The table lists the Fermi velocity and density of states near the Fermi level of 11 crystals that contain carbon, calculated with LDA in SIESTA. The crystal structures were relaxed beforehand with PBEsol. The mean atomic mass is not a calculated result but follows directly from the chemical formula.

```
crystal          mean atomic mass (u)  mean Fermi velocity (×10⁵ m/s)  DOS within 0.2 eV of the Fermi level (states/eV per atom)
ZrVSnC (P3m1)                   68.22                           2.000                                                      1.139
Ti2SiC (Imm2)                   33.96                           2.095                                                      0.892
VSiC2 (R3m)                     25.76                           2.640                                                      0.522
TaNbC (P3m1)                    95.29                           3.373                                                      0.321
NbWC2 (Pmm2)                    75.19                           3.725                                                      0.607
TiVC2 (P4/mmm)                  30.71                           4.471                                                      0.409
WSiC2 (P3m1)                    58.99                           4.671                                                      0.261
ZrNbC2 (R-3m)                   52.04                           6.319                                                      0.314
TiNbC2 (P4/mmm)                 41.20                           6.378                                                      0.320
TiTaCN (P4/mmm)                 63.71                           7.721                                                      0.356
TaC (rock salt)                 96.48                           9.654                                                      0.311
```

Crystals with a higher Fermi velocity generally have a lower density of states near the Fermi level. TiTaCN has a higher Fermi velocity than WSiC2 (7.721 ×10⁵ m/s against 4.671 ×10⁵ m/s), yet its density of states near the Fermi level is higher, at 0.356 states/eV per atom against 0.261 states/eV per atom.

A mean Fermi velocity of 6.916 ×10⁵ m/s applies to the 3 crystals that contain tantalum, while the rest average 4.037 ×10⁵ m/s. The Fermi velocity is highest for TaC, with 9.654 ×10⁵ m/s, and lowest for ZrVSnC, with 2.000 ×10⁵ m/s.